### The maximum shift of a host atom and outward shift of the neighbours of point defects in crystals that contain gallium

For this part of the work we calculated the maximum shift of a host atom and outward shift of the neighbours of 9 point defects in crystals that contain gallium, using PBEsol as implemented in the unnamed code, and the results are collected in the table below.

| crystal | crystal structure | defect | max. shift of a host atom (Å) | mean outward shift of neighbours (Å) |
|---|---|---|---|---|
| AlGa2In2As5 | R3m | In-on-As antisite (next to 1 Al and 3 In), cell of 40 atoms | 0.29 | 0.13 |
| AlGa3O6 | R3 | Ga-on-Al antisite, cell of 40 atoms | 0.06 | 0.05 |
| Al2GaInN4 | P-42m | In vacancy, cell of 31 atoms | 0.05 | 0.04 |
| Ga3AlN4 | P3m1 | N vacancy (site 3 of 4), cell of 31 atoms | 0.08 | -0.07 |
| Al2Ga4As5N | Pm | As vacancy (site 2 of 5), cell of 23 atoms | 0.57 | -0.20 |
| Al2Ga4AsP5 | Pmm2 | P vacancy (site 1 of 5), cell of 47 atoms | 0.26 | -0.21 |
| Ga4In3Sb6As | Cm | Sb vacancy (site 2 of 6), cell of 27 atoms | 1.13 | -0.41 |
| Ga2FeTe4 | P-42m | Ga vacancy, cell of 27 atoms | 0.66 | -0.48 |
| AlGaIn2As2P2 | Cm | In vacancy (site 3 of 4), cell of 31 atoms | 0.70 | -0.51 |

On the whole, crystals with a larger outward shift of the neighbours tend to have a smaller maximum shift of a host atom, although the trend is not without exceptions. Against this trend, the In-on-As antisite in AlGa2In2As5 combines a larger outward shift of the neighbours than the In vacancy in Al2GaInN4 (0.13 Å versus 0.04 Å) with a maximum shift of a host atom that is larger (0.29 Å versus 0.05 Å).